The data set contains 7 crystals that contain niobium. For each, the density of states near the Fermi level and mean nearest-neighbour distance were calculated with r2SCAN, using VASP 6.6.1.

```
crystal,structure,DOS within 0.2 eV of the Fermi level (states/eV per atom),mean nearest-neighbour distance (Å)
Ba2NbO4,I4/mmm,0.39,2.2307
Nb3Co3Si2Ge,P-6,0.64,2.4463
TaNbAs2,Cm,0.50,2.6166
TaNb2VC2,Cm,0.31,2.1196
ZrNb2CN2,I4/mmm,0.38,2.2021
NbC,NiAs type,0.44,2.2535
HfTiNbN3,P3m1,0.37,2.1742
```

A higher density of states near the Fermi level goes, for most of the crystals, with a larger mean nearest-neighbour distance. One case that departs from this is Nb3Co3Si2Ge, whose density of states near the Fermi level of 0.64 states/eV per atom exceeds the 0.50 states/eV per atom of TaNbAs2, while its mean nearest-neighbour distance of 2.4463 Å is smaller than the 2.6166 Å of TaNbAs2. Of the crystals listed, TaNbAs2 has the largest mean nearest-neighbour distance (2.6166 Å) and TaNb2VC2 the smallest (2.1196 Å).